Crystals that contain palladium and their transverse speed of sound, volume per atom, Grüneisen parameter and Young's modulus

The table below gives the transverse speed of sound, volume per atom, Grüneisen parameter and Young's modulus of 9 crystals that contain palladium. All values come from PET-OMAD-S calculations carried out in UPET.

```
crystal                transverse speed of sound (km/s)  volume per atom (Å³)  Grüneisen parameter at 300 K  Young's modulus (GPa)
BaPd2 (cubic Laves)                               1.764                 20.74                           1.8                  77.93
HfPdPb (half-Heusler)                             1.886                 21.50                           2.0                 119.17
InPd3 (Cu3Au type)                                1.925                 15.64                           2.6                 117.49
LiPd (CsCl type)                                  2.155                 12.69                           1.7                  90.69
Cu6AuPd (Fm-3m)                                   2.208                 12.48                           2.4                 149.69
LiMgPdSn (F-43m)                                  2.323                 16.58                           1.8                  90.44
ScPd3 (Cu3Au type)                                2.513                 15.36                           1.7                 163.33
TiPdGe (half-Heusler)                             2.577                 16.96                           1.7                 131.92
Pd3PtAs8 (R-3)                                    2.667                 17.94                           1.6                 157.52
```

InPd3 shows the largest Grüneisen parameter in the table (2.6), while Pd3PtAs8 shows the smallest (1.6). On the whole, the Grüneisen parameter falls as the transverse speed of sound rises, although the trend admits exceptions. Compare Cu6AuPd with BaPd2. The transverse speed of sound of Cu6AuPd is higher (2.208 km/s against 1.764 km/s), while its Grüneisen parameter is larger (2.4 against 1.8). Likewise, LiMgPdSn reaches a higher transverse speed of sound than LiPd (2.323 km/s versus 2.155 km/s) and still has a larger Grüneisen parameter, with 1.8 against 1.7.